Sheets that contain iodine: ionisation energy, minimum direct gap and electron affinity

The table below gathers 6 sheets that contain iodine and gives their ionisation energy, minimum direct gap and electron affinity, all calculated with PBE+D3(BJ) in ABINIT 10.8.3.

```
crystal           form  ionisation energy (eV)  minimum direct gap (eV)  electron affinity (eV)
CdI2O6        2 layers                     6.2                     3.18                   3.082
MgI2          4 layers                     6.3                     3.87                   2.738
PbI2      single layer                     6.3                     2.93                   3.737
CdI2          4 layers                     6.2                     2.48                   3.915
BiSbS2I2      2 layers                     6.2                     1.66                   4.566
InAgI4    single layer                     5.5                     0.92                   4.804
```

The minimum direct gap spans a range from 0.92 eV for InAgI4 up to 3.87 eV for MgI2. Sorting the crystals by minimum direct gap gives exactly the reverse of their order by electron affinity, without a single exception.